For 8 crystals that contain bromine, the maximum lasting d-shell moment and band gap given below were calculated with PBEsol+DMFT using w2dynamics. The crystal structures were relaxed beforehand with r2SCAN. DMFT describes the paramagnet at 600 K. The column for mean atomic mass reflects the formula alone, not the calculations.

```
crystal	structure	mean atomic mass (u)	max. lasting moment of a d shell (μB)	band gap (eV)
Ca2Fe2BrClO4	Cm	37.1	4.7	4.1
CaFeBrO2	C2/m	41.6	4.7	4.1
CrBr2	rutile	70.6	4.0	1.8
TiZnBr6	R-3	74.1	0.0	1.4
SrNiBr6	R-3m	78.2	0.0	0.0
Ba2Fe2Se2Br2O	I4/mmm	80.0	3.9	1.6
TiSnBr6	Fm-3m	80.8	0.0	1.3
HfTiBr6	Fm-3m	88.2	1.9	0.9
```

Crystals with a larger maximum lasting d-shell moment generally have a larger band gap. The tendency does not hold for HfTiBr6 and TiZnBr6: the maximum lasting d-shell moment of HfTiBr6 is larger (1.9 μB against 0.0 μB), while its band gap is smaller (0.9 eV against 1.4 eV). Averaged over the 3 crystals that contain oxygen, the band gap is 3.3 eV, compared with 1.1 eV for the rest.

Whether each of these crystals can be made is not shown by such calculations. Some of them exist only on paper.